Volume per atom, formation energy and effective electron mass calculated for crystals of space group P4/mmm

Using GPAW with PBE, we computed the volume per atom, formation energy and effective electron mass of 7 crystals of space group P4/mmm, and the table reports the results. Only the mean atomic mass is not a computed quantity here, as it is determined by the formula.

| crystal | volume per atom (Å³) | mean atomic mass (u) | formation energy (eV/atom) | electron mass (mₑ) |
|---|---|---|---|---|
| CsRbGe2Br6 | 35.114 | 84.31 | -1.183 | 0.1 |
| BaSc2HfO6 | 13.115 | 50.17 | -2.845 | 0.6 |
| Mg2TiSnO6 | 12.166 | 31.12 | -1.962 | 0.3 |
| BaCa2Sn3O9 | 13.733 | 47.84 | -2.097 | 0.2 |
| NaSnBr2F | 31.889 | 64.10 | -1.445 | 0.5 |
| BaSn3Pb2O9 | 14.139 | 70.12 | -1.609 | 0.2 |
| Mg2ZrSnO6 | 13.355 | 35.45 | -1.996 | 0.2 |

Of all entries, CsRbGe2Br6 shows the largest volume per atom and Mg2TiSnO6 the smallest, at 35.114 Å³ and 12.166 Å³ respectively. In general, the volume per atom is larger where the mean atomic mass is higher, with some exceptions. BaSc2HfO6 runs against this trend. Its mean atomic mass is higher than that of BaCa2Sn3O9 (50.17 u against 47.84 u), yet its volume per atom is smaller (13.115 Å³ against 13.733 Å³).

Calculations of this kind do not show whether all of these crystals can be made, and some of them exist only on paper.